A table of distance to the site's neighbours and change in volume per atom for point defects in crystals that contain niobium

Using PET-MAD-S 1.6 in UPET 0.3.1, we obtained the distance to the site's neighbours and change in volume per atom of 10 point defects in crystals that contain niobium. The table shows them.

| crystal | crystal structure | defect | mean distance to neighbours (Å) | change in volume (%) |
|---|---|---|---|---|
| NbW2Mo2 | I4mm | 25% Pb | 2.88 | 4.12 |
| NbRu3 | Cu3Au type | 8.33% Co | 2.70 | -1.37 |
| Ta3Nb2C5 | R-3m | 11.1% Hf | 2.27 | 0.60 |
| TiTa2NbC4 | Cmmm | 6.25% Ge | 2.44 | 3.87 |
| Nb2CN | Pm | 25% B | 2.25 | 1.10 |
| TaNbP2 | Imm2 | 20% Hf | 2.58 | 1.21 |
| HfNbO4 | P-4m2 | Zr-doped, cell of 24 atoms | 2.06 | 0.22 |
| Ti2TaNbRu4 | P4/mmm | 12.5% Hf | 2.76 | 1.02 |
| NbMo2 | Fmmm | 25% Ta | 2.80 | -0.15 |
| NbPb2 | P6_222 | 11.1% Mo | 3.13 | -0.50 |

We find no clear link between distance to the site's neighbours and change in volume per atom in these crystals.